### Calculated maximum gap near the Fermi level and maximum atomic spin moment for point defects in crystals that contain oxygen

The table below lists the maximum gap near the Fermi level and maximum atomic spin moment of 7 point defects in crystals that contain oxygen, which I calculated with MS2 in GPAW 26.7.0. I did not relax the structures with the method used for these numbers. They were relaxed with PBE first.

| crystal | crystal structure | defect | max. gap near the Fermi level (eV) | max. spin moment of an atom (μB) |
|---|---|---|---|---|
| Li2NiW2O8 | P-1 | O vacancy (next to 2 Li, 1 Ni and 1 W), cell of 25 atoms | 1.36 | 1.663 |
| SiO2 | I-42d | Si vacancy, +1% biaxial strain in the (001) plane, cell of 23 atoms | 3.85 | 0.517 |
| HgSO4 | – | Al-doped, sheet, cell of 24 atoms | 2.51 | 0.411 |
| HfTiO4 | Pmma | 12.5% N | 1.17 | 0.287 |
| Cd2Sn3O8 | C2/m | Cd-on-Sn antisite (site 2 of 2), cell of 26 atoms | 0.53 | 0.245 |
| BeO | wurtzite | 12.5% Li, +2.4% biaxial strain in the (0001) plane | 6.98 | 0.165 |
| SrCu2O2 | I4_1/amd | N-doped, cell of 30 atoms | 1.44 | 0.164 |

The maximum gap near the Fermi level and the maximum atomic spin moment do not appear to be related in any clear way here. BeO with 12.5% Li has the largest maximum gap near the Fermi level in the table, 6.98 eV, and the Cd-on-Sn antisite in Cd2Sn3O8 has the smallest maximum gap near the Fermi level, 0.53 eV.